For 12 point defects in crystals that contain silicon, the change in volume per atom and density of states near the Fermi level given here were computed at the HSE12 level using the unnamed code.

```
crystal    crystal structure                      defect  change in volume (%)  DOS within 0.4 eV of the Fermi level (states/eV per atom)
Hf3Si2                P4/mbm  Sb-doped, cell of 30 atoms                   1.6                                                       0.43
BaSi2                 P6/mmm  Ca-doped, cell of 36 atoms                  -1.2                                                       0.42
Mo5Si3                I4/mcm                       10% V                  -1.3                                                       0.37
Zr5Si3              P6_3/mcm  Nb-doped, cell of 32 atoms                  -0.9                                                       0.34
Sc2AlSi2              P4/mbm  Ge-doped, cell of 30 atoms                   0.1                                                       0.29
TiCoSi                 P-62m  Fe-doped, cell of 27 atoms                   0.1                                                       0.29
Hf2Ni2Si3               Cmcm  As-doped, cell of 28 atoms                   0.6                                                       0.25
AlCo2Si2               P-3m1  Zn-doped, cell of 45 atoms                   0.1                                                       0.23
NiSi                   P2_13  Bi-doped, cell of 32 atoms                   7.3                                                       0.20
TiTa2Si2              P4/mbm  Al-doped, cell of 30 atoms                   0.6                                                       0.19
WSi2                  I4/mmm  Sc-doped, cell of 27 atoms                   1.8                                                       0.13
RuSi               CsCl type  In-doped, cell of 32 atoms                   2.0                                                       0.09
```

Of all entries, Bi-doped NiSi shows the largest change in volume per atom (7.3 %). At the other end stands Mo5Si3 with 10% V, with -1.3 %. There is a general tendency for the density of states near the Fermi level to decrease as the change in volume per atom increases, with some departures from it. The trend does not hold for Sb-doped Hf3Si2 and Ge-doped Sc2AlSi2. Although the change in volume per atom of Sb-doped Hf3Si2 is larger (1.6 % compared with 0.1 %), its density of states near the Fermi level of 0.43 states/eV per atom is higher than the 0.29 states/eV per atom of Ge-doped Sc2AlSi2. A second departure is seen for Bi-doped NiSi relative to Sc-doped WSi2: the change in volume per atom of Bi-doped NiSi is larger, 7.3 % versus 1.8 %, whereas its density of states near the Fermi level is higher, 0.20 states/eV per atom versus 0.13 states/eV per atom.